**Elastic constant C44 and Debye temperature of crystals that contain aluminium**

All elastic constant C44 and Debye temperature values in the following table come from MACE-MPA-0 calculations in MACE 0.3.16. The table covers 15 crystals that contain aluminium.

| crystal | structure | C44 (GPa) | elastic Debye temperature (K) |
|---|---|---|---|
| AlCu2Ag2 | R3m | 29 | 267 |
| AlAg2BS4 | I-4 | 25 | 292 |
| ZnAlCo | half-Heusler | 21 | 282 |
| VAlFe2 | Heusler | 146 | 640 |
| MgZnAl4S8 | F-43m | 57 | 470 |
| AlGa3In4P8 | P3m1 | 32 | 334 |
| ZrHfAlN3 | P3m1 | 103 | 528 |
| HfAl2PbO6 | P4/mmm | 117 | 525 |
| YAlN2 | R-3m | 102 | 616 |
| Zr5Al2C3 | R-3m | 101 | 550 |
| ScAlGa2O6 | P-6m2 | 79 | 526 |
| AlGaMo6 | Pm-3 | 87 | 457 |
| AlIn2As3 | P3m1 | 20 | 240 |
| ScAlIn2N4 | I-4 | 71 | 436 |
| YSc3AlN5 | R3m | 130 | 778 |

On the whole, elastic constant C44 rises with Debye temperature in this table, though not in every case. Compare Zr5Al2C3 with HfAl2PbO6: with Debye temperature values of 550 K and 525 K, the Debye temperature of Zr5Al2C3 is higher. Its elastic constant C44, however, is lower, at 101 GPa against 117 GPa. A mean Debye temperature of 590 K holds for the 4 crystals that contain nitrogen, and one of 417 K for all others. The Debye temperature ranges from 240 K for AlIn2As3 up to 778 K for YSc3AlN5.